The table below lists the band gaps of 10 crystals of space group R3, calculated with PBEsol in GPAW. Before these calculations, the structures had been relaxed with PBE. The mean atomic mass in the table is not a result of the calculations. It follows directly from the formula.

| crystal | band gap (eV) | mean atomic mass (u) |
|---|---|---|
| Pt3TeO6 | 0.00 | 80.88 |
| Ru4Si3Ge | 0.17 | 70.15 |
| Ag6WSiO8 | 0.66 | 61.70 |
| MgHf2CdO6 | 3.34 | 58.97 |
| LaScAlBiO6 | 2.38 | 51.58 |
| Mg2ZrHfO6 | 4.69 | 41.43 |
| ScGa2InO6 | 2.50 | 39.52 |
| LiNbMoO6 | 2.53 | 32.42 |
| YSc2AlO6 | 4.42 | 30.18 |
| Al3GaO6 | 4.47 | 24.67 |

The smallest band gap belongs to Pt3TeO6, at 0.00 eV. The largest belongs to Mg2ZrHfO6, at 4.69 eV. On the whole, the mean atomic mass tends to be lower where the band gap is larger. Compare MgHf2CdO6 and ScGa2InO6: the band gap is larger for MgHf2CdO6 (3.34 eV, against 2.50 eV), but the mean atomic mass is higher (58.97 u, against 39.52 u).